We calculated the work function and density of states near the Fermi level of 6 films with (111) faces. The method was LDA, and the program was PySCF 2.15.1. The results fill the table below. The atom positions and cell shapes come from an earlier relaxation with PBEsol.

| crystal | crystal structure | film | work function (eV) | DOS within 0.2 eV of the Fermi level (states/eV per atom) |
|---|---|---|---|---|
| Pt(111) | fcc | 4.5 Å | 6.0 | 2.3 |
| Ni(111) | fcc | 4.0 Å | 5.3 | 1.9 |
| Ta(111) | – | 13 Å, Ta at the surface | 4.3 | 1.2 |
| Ta6Au(111) | – | 13 Å, Au at the surface | 5.0 | 1.2 |
| Fe3Ge(111) | Cu3Au type | 8.3 Å | 5.0 | 0.7 |
| Li3As(111) | Cu3Au type | 9.1 Å | 4.0 | 0.4 |

- At the top for work function stands Pt(111), with 6.0 eV. At the bottom stands Li3As(111), with 4.0 eV.
- Sort the crystals by density of states near the Fermi level, and the work function mostly climbs along with it.
- Ta(111) and Fe3Ge(111) go against the trend. The density of states near the Fermi level is 1.2 states/eV per atom for Ta(111) and 0.7 states/eV per atom for Fe3Ge(111). But the work function is 4.3 eV for Ta(111) and 5.0 eV for Fe3Ge(111), so it is smaller for Ta(111).